## Worked example: defect formation energy and density of states near the Fermi level of point defects in crystals that contain palladium

Here the defect formation energy and density of states near the Fermi level of 11 point defects in crystals that contain palladium are shown. Each value was calculated in GPAW 26.7.0, with r2SCAN as the method.

```
crystal	crystal structure	defect	defect formation energy (eV)	DOS within 0.4 eV of the Fermi level (states/eV per atom)
Pd	P6_3/mmc	H interstitial, cell of 37 atoms	-0.050	1.69
Ag6AuPd	P4/mmm	Ag-on-Au antisite, cell of 32 atoms	0.219	0.24
Al2Pd3	I4/mmm	Pd vacancy (14-fold site), cell of 24 atoms	0.270	0.32
Ga7Pd3	Im-3m	Ga-on-Pd antisite, cell of 40 atoms	0.321	0.20
FePdSi4	R-3m	Pd-on-Fe antisite, cell of 24 atoms	0.393	0.28
LiPd2Sn	Heusler	Pd vacancy, cell of 31 atoms	0.843	0.36
Li2CdPd	Heusler	Li vacancy, cell of 31 atoms	0.858	0.30
PdSe	NiAs type	Se-on-Pd antisite, cell of 36 atoms	1.364	0.53
CaPdPb	P-62m	Ca-on-Pd antisite (next to 6 Ca and 3 Pb), cell of 27 atoms	1.931	0.42
PdPtSi	I-4m2	Pt vacancy, cell of 23 atoms	2.086	0.39
LiGa2Pd	Heusler	Pd vacancy, cell of 31 atoms	2.421	0.25
```

No clear relation between defect formation energy and density of states near the Fermi level can be seen in this table. The highest density of states near the Fermi level in the table is found for the H interstitial in Pd (1.69 states/eV per atom), and the lowest density of states near the Fermi level for the Ga-on-Pd antisite in Ga7Pd3 (0.20 states/eV per atom).

Neutral defects are assumed, and the defect energies are calculated for atoms exchanged with the pure elements.